### Results for hydrogen-doped crystals that contain oxygen: change in volume per atom and gap between filled and empty levels

For 10 hydrogen-doped crystals that contain oxygen, the table shows change in volume per atom and gap between filled and empty levels. These are results of r2SCAN calculations run in the unnamed code.

| crystal | crystal structure | defect | change in volume (%) | gap between filled and empty levels (eV) |
|---|---|---|---|---|
| GeSnO4 | P2/c | H-doped, cell of 24 atoms | 2.236 | 0.0 |
| SnO2 | Pbcn | H-doped, cell of 24 atoms | 2.208 | 0.0 |
| Si2N2O | Cmc2_1 | H-doped, cell of 60 atoms | 0.780 | 1.4 |
| Nb2O5 | C2/c | H-doped, cell of 28 atoms | 0.637 | 0.2 |
| Ca2SnO4 | Pbam | H-doped, cell of 56 atoms | 0.602 | 0.0 |
| BeO | wurtzite | H-doped, cell of 72 atoms | 0.436 | 1.8 |
| Y2O3 | Ia-3 | H-doped, cell of 40 atoms | 0.238 | 0.9 |
| TiO2 | I4_1/amd | H-doped, cell of 30 atoms | 0.077 | 0.0 |
| Y2Si2O7 | P2_1/m | H-doped, cell of 44 atoms | -0.302 | 1.5 |
| TaNbO5 | Pm | H-doped, cell of 28 atoms | -0.533 | 0.0 |

Taking the 3 crystals that contain tin, the gap between filled and empty levels averages 0.0 eV, against 0.8 eV for the remainder. The change in volume per atom and the gap between filled and empty levels show no obvious connection here.